Below are the bulk modulus, transverse speed of sound, mean nearest-neighbour distance and shear modulus of 17 crystals that contain selenium. All values come from calculations with PET-MAD-S 1.6 in UPET.

| crystal | bulk modulus (GPa) | transverse speed of sound (km/s) | mean nearest-neighbour distance (Å) | shear modulus (GPa) |
|---|---|---|---|---|
| Ca4TeSe3 (Pm-3m) | 48 | 2.904 | 3.031 | 32.99 |
| MgZnSe2 (R-3m) | 71 | 2.460 | 2.687 | 31.67 |
| Zn3Al3Sb2AsSe3 (Cm) | 54 | 2.556 | 2.483 | 30.00 |
| Pd4Bi4Te3Se (R3) | 74 | 1.703 | 2.752 | 27.85 |
| Pb3SeS2 (C2/m) | 53 | 1.828 | 2.993 | 25.56 |
| GePb3Se4 (Pm-3m) | 50 | 1.829 | 3.039 | 24.98 |
| Pb2SeS (P2/m) | 52 | 1.792 | 3.021 | 24.90 |
| SnBi2Se4 (Cmme) | 48 | 1.881 | 2.925 | 24.43 |
| Pd2Te2SeS (Pm) | 52 | 1.807 | 2.557 | 23.84 |
| InCuSeS (Pm) | 64 | 2.085 | 2.377 | 22.91 |
| Sc2Sb2Te5Se (Pm) | 28 | 1.849 | 2.870 | 19.23 |
| Zn3Cd5Te2Se2S4 (Cm) | 53 | 1.921 | 2.469 | 19.08 |
| LiAlCd2Se4 (I-42m) | 43 | 1.988 | 2.484 | 18.19 |
| GeSn2Te2Se (P3m1) | 28 | 1.744 | 2.912 | 18.16 |
| CaWSe4 (I4_1/a) | 38 | 1.604 | 2.448 | 13.99 |
| Hg3TeSeS (P3m1) | 44 | 1.305 | 2.650 | 13.04 |
| Cd2Hg3Te4Se (C2) | 40 | 1.346 | 2.761 | 12.48 |

The highest shear modulus belongs to Ca4TeSe3, at 32.99 GPa. The lowest shear modulus belongs to Cd2Hg3Te4Se, at 12.48 GPa. As a tendency, a higher bulk modulus goes with a higher shear modulus. A few crystals may depart from it. The trend does not hold for InCuSeS and Ca4TeSe3. Although InCuSeS has the higher bulk modulus, 64 GPa compared with 48 GPa, its shear modulus of 22.91 GPa is lower than that of Ca4TeSe3, 32.99 GPa. The tendency is broken once more by Hg3TeSeS and Sc2Sb2Te5Se. For Hg3TeSeS we find a bulk modulus of 44 GPa, and for Sc2Sb2Te5Se one of 28 GPa, so Hg3TeSeS has the higher bulk modulus. Its shear modulus, however, is 13.04 GPa and therefore lower than the 19.23 GPa found for Sc2Sb2Te5Se. A mean shear modulus of 16.58 GPa is found for the 3 crystals that contain cadmium, against 23.82 GPa for the remaining ones.